Computed elastic constant C12, shear modulus, band gap and elastic constant C11 for crystals of space group P-4m2

Below are 6 crystals of space group P-4m2. Their elastic constant C12, shear modulus, band gap and elastic constant C11 were calculated with revPBE. The program was SIESTA 5.4.2.

```
crystal  C12 (GPa)  shear modulus (GPa)  band gap (eV)  C11 (GPa)
InBP2        27.81                53.88            0.3     162.47
Ge3C         45.10                57.25            0.0     145.94
Al2PN        52.30                62.72            0.0     196.62
InBN2        61.22               104.19            0.8     358.65
ScInN2       59.60                43.64            1.3     204.83
GaBP2        24.01                77.77            0.5     210.41
```

Take the 3 crystals that contain indium. Their band gaps average 0.8 eV. The remaining crystals average 0.2 eV. Crystals with a higher elastic constant C11 mostly have a larger band gap as well. An exception is Al2PN. Its elastic constant C11 of 196.62 GPa is higher than the 162.47 GPa of InBP2. Its band gap of 0.0 eV is smaller than the 0.3 eV of InBP2. revPBE usually gives band gaps that are smaller than measured values.